This section collects the work function and maximum atomic spin moment of 9 films with (010) faces. Every value was obtained from LDA calculations carried out in SIESTA. The geometries were taken from an earlier relaxation with PBE.

| crystal | crystal structure | film | work function (eV) | max. spin moment of an atom (μB) |
|---|---|---|---|---|
| Al6CoIr5(010) | Cmmm | 12.7 Å | 5.141 | 0.00 |
| VBiN2F2(010) | Cmmm | 7.5 Å | 5.808 | 0.42 |
| TiTaO4(010) | Cmmm | 6.8 Å | 4.454 | 0.64 |
| Ni2AgAu(010) | C2/m | 4.2 Å | 4.857 | 0.74 |
| NbMn(010) | – | 11 Å, Mn at the surface | 4.381 | 1.68 |
| Fe6CoPd(010) | – | 8 Å, Pd at the surface | 4.978 | 2.78 |
| Fe2CoNi(010) | Cm | 6.3 Å | 4.255 | 2.99 |
| Fe2CoPt(010) | Immm | 4.3 Å | 5.152 | 3.00 |
| MnZnPd4(010) | P2_1/m | 4.1 Å | 4.868 | 4.32 |

No clear relation between the work function and the maximum atomic spin moment is apparent in this table. Although the work function of Ni2AgAu(010) (4.857 eV) is close to that of MnZnPd4(010) (4.868 eV), the maximum atomic spin moment is 0.74 μB for the one and 4.32 μB for the other.